The table below lists the defect formation energy, maximum shift of a host atom and outward shift of the neighbours of 17 point defects in crystals that contain cobalt, calculated at the MACE-MPA-0 level with MACE.

\begin{tabular}{lrrrrr}
\hline
crystal & crystal structure & defect & defect formation energy (eV) & max. shift of a host atom (Å) & mean outward shift of neighbours (Å) \\
\hline
VCoSi & half-Heusler & Co vacancy, cell of 23 atoms & 1.9 & 0.23 & -0.113 \\
Cs2CoNiCl6 & P-3m1 & Cl vacancy, cell of 29 atoms & 1.7 & 0.23 & 0.198 \\
VAlFeCo & F-43m & Co vacancy, cell of 31 atoms & 1.4 & 0.08 & -0.077 \\
Ti4Co7Ge6 & Im-3m & Ge-on-Co antisite (6-fold site), cell of 34 atoms & 3.7 & 0.11 & 0.105 \\
Cd3CoS4 & Amm2 & S vacancy (next to 2 Cd and 2 Co), cell of 31 atoms & 2.4 & 0.90 & 0.677 \\
Al2Co & CdI2 type & Al-on-Co antisite, cell of 27 atoms & -0.1 & 0.18 & 0.176 \\
CoNiPtSi3 & R3m & Pt vacancy, cell of 23 atoms & 1.8 & 0.28 & -0.051 \\
Al2CoAg & P4/mmm & Ag vacancy, cell of 31 atoms & 0.6 & 0.08 & -0.054 \\
Co3RuSi4 & R3 & Ru vacancy, cell of 31 atoms & 1.7 & 0.19 & -0.083 \\
Co3NiSi8 & Cmmm & Co-on-Si antisite (next to 2 Co and 2 Ni), cell of 24 atoms & 0.8 & 0.08 & 0.053 \\
HfCoNiSi2 & I-4m2 & Si-on-Ni antisite, cell of 25 atoms & 1.6 & 0.13 & 0.128 \\
Ti3Co3Si2Ge & P-62m & Ge-on-Si antisite, cell of 27 atoms & 0.5 & 0.06 & 0.041 \\
NbCo3 & Cu3Au type & Co-on-Nb antisite, cell of 32 atoms & 0.8 & 0.06 & -0.062 \\
CoMoSi & half-Heusler & Si-on-Mo antisite, cell of 24 atoms & -0.1 & 0.02 & 0.001 \\
V2CoNiSi2 & R3m & Ni vacancy, cell of 23 atoms & 1.3 & 0.32 & -0.146 \\
Al4CoRu & R-3m & Al vacancy (10-fold site), cell of 23 atoms & 2.1 & 1.14 & -0.099 \\
CoCu & R-3m & Cu vacancy, cell of 31 atoms & 1.5 & 0.05 & -0.035 \\
\hline
\end{tabular}

At the top of the range for outward shift of the neighbours is the S vacancy in Cd3CoS4, with 0.677 Å. At the bottom is the Ni vacancy in V2CoNiSi2, with -0.146 Å. The outward shift of the neighbours and the maximum shift of a host atom do not appear to be related in any consistent way here. Averaged over the 3 crystals that contain vanadium, the outward shift of the neighbours is -0.112 Å. For the others the mean is 0.071 Å.